Distance to the site's neighbours and change in volume per atom of point defects in crystals that contain copper

The table below lists the distance to the site's neighbours and change in volume per atom of 11 point defects in crystals that contain copper, all calculated with PBEsol in the unnamed plane-wave code.

```
crystal      crystal structure                                                                  defect  mean distance to neighbours (Å)  change in volume (%)
Ga4InCu3O8                Pmm2                                              Pb-doped, cell of 32 atoms                            2.220                 5.594
SrCuAs                P6_3/mmc                                              Pb-doped, cell of 24 atoms                            2.757                 4.862
GaCuSe2                  I-42d                                              Tl-doped, cell of 32 atoms                            2.656                 2.104
CuAgHgSnTe4                I-4                                              Mg-doped, cell of 40 atoms                            2.783                 1.925
Ni2Cu2N                 P4/mmm                                                                  25% Al                            1.944                 1.766
SrCu2SiS4                I-42m                                              In-doped, cell of 32 atoms                            2.416                 1.743
InCuO2                    C2/m  Cd-doped, +0.75% biaxial strain in the (11-20) plane, cell of 36 atoms                            2.106                 0.998
Cu3N                 ReO3 type                                              Mg-doped, cell of 32 atoms                            1.977                 0.665
InCuSe2                  I-42d                                                                  10% Ti                            2.459                -0.802
Mg6CuSb                   Amm2                                                                4.17% Cd                            3.070                -0.997
Cu2HgSiTe4               I-42m                                              As-doped, cell of 32 atoms                            2.403                -1.554
```

Knowing the change in volume per atom of a crystal in this table does not tell us much about its distance to the site's neighbours. The distance to the site's neighbours ranges from 1.944 Å for Ni2Cu2N with 25% Al up to 3.070 Å for Mg6CuSb with 4.17% Cd.